The table lists density, Poisson's ratio and bulk modulus for 11 crystals of space group Pm-3m. All values were calculated with r2SCAN in VASP.

```
crystal	density (g/cm³)	Poisson's ratio	bulk modulus (GPa)
CaCd3F8	5.5	0.346	107.90
Hf4C3N	13.0	0.187	264.77
HgPb3Te4	8.3	0.289	42.39
Sn	6.9	0.347	53.69
Sc3TlC	6.2	0.168	104.47
Mg3ZnO4	4.5	0.220	175.98
SnPb3Te4	7.6	0.241	43.10
TaO	13.1	0.241	282.73
Ni3PtSi8	6.0	0.367	161.24
Sr3SnO	4.8	0.179	48.87
Sc3MnS4	3.7	0.264	100.88
```

No clear relation between the bulk modulus and the density is seen in this table. Of all entries, TaO has the highest density (13.1 g/cm³) and Sc3MnS4 the lowest (3.7 g/cm³).